We calculated the mean nearest-neighbour distance, Young's modulus, Poisson's ratio and bulk modulus for 9 crystals of two elements using revPBE in SIESTA, and the results are gathered in the table.

| crystal | structure | mean nearest-neighbour distance (Å) | Young's modulus (GPa) | Poisson's ratio | bulk modulus (GPa) |
|---|---|---|---|---|---|
| NaBr | P6_3/mmc | 2.9808 | 10.8 | 0.372 | 14.16 |
| CdAg | WC type | 3.0094 | 61.9 | 0.351 | 69.35 |
| HgS | rock salt | 2.7785 | 62.4 | 0.368 | 78.62 |
| WO3 | P6/mmm | 1.9248 | 274.2 | 0.232 | 170.71 |
| SiC | zinc blende | 1.9082 | 435.7 | 0.157 | 211.69 |
| ZrC | rock salt | 2.3640 | 390.8 | 0.200 | 216.97 |
| NbW | Cmmm | 2.8122 | 204.2 | 0.355 | 235.36 |
| HfC | rock salt | 2.3373 | 436.0 | 0.194 | 237.57 |
| TiC | rock salt | 2.1778 | 425.6 | 0.206 | 240.89 |

At 3.0094 Å, CdAg tops the table in mean nearest-neighbour distance, while SiC sits at the bottom with 1.9082 Å. The Young's modulus mostly runs against the mean nearest-neighbour distance. Crystals whose mean nearest-neighbour distance is larger generally show a lower Young's modulus. The trend does not hold for HfC compared with WO3. Although HfC has the larger mean nearest-neighbour distance, 2.3373 Å against 1.9248 Å, its Young's modulus of 436.0 GPa is higher than the 274.2 GPa of WO3. Consider TiC 2.1778 Å, ZrC 2.3640 Å, HfC 2.3373 Å. Only one element differs between neighbours, moving down a group, and the mean nearest-neighbour distance changes direction along the way.